The minimum optical phonon frequency and transverse speed of sound given below for 14 crystals of space group Cm come from calculations with PET-MAD-S 1.6 in UPET.

```
crystal,min. optical phonon at Γ (cm⁻¹),transverse speed of sound (km/s)
TaNb2C3,122.97,2.9
Si7C5,120.15,6.1
ScGa2N3,120.15,3.8
AlGa2P2N,119.92,4.0
Si11Ge,101.41,4.6
HfTa2Nb4N7,88.32,3.4
Ti2RuWO8,78.36,3.3
Ge3C,71.16,3.4
Zn5Te4Se,53.38,2.1
In5As2P3,52.46,2.3
Zn6Cd2SeS7,39.93,2.4
ZnCd2Te3,27.57,1.7
Cd7Te5SeS,23.46,1.5
Cd5Pb3Te8,13.88,1.2
```

Across the table, the transverse speed of sound ranges from 1.2 km/s for Cd5Pb3Te8 to 6.1 km/s for Si7C5. As a rule, though not in every case, the crystals with a higher minimum optical phonon frequency are also those with a higher transverse speed of sound. TaNb2C3 and Si11Ge run against this tendency. Although the minimum optical phonon frequency of TaNb2C3 is higher, 122.97 cm⁻¹ as against 101.41 cm⁻¹, its transverse speed of sound (2.9 km/s) is lower than that of Si11Ge (4.6 km/s). The 4 crystals that contain tellurium have a mean transverse speed of sound of 1.6 km/s, compared with 3.6 km/s for the others. Si7C5 and AlGa2P2N differ little in minimum optical phonon frequency, at 120.15 cm⁻¹ and 119.92 cm⁻¹, but clearly in transverse speed of sound, at 6.1 km/s and 4.0 km/s.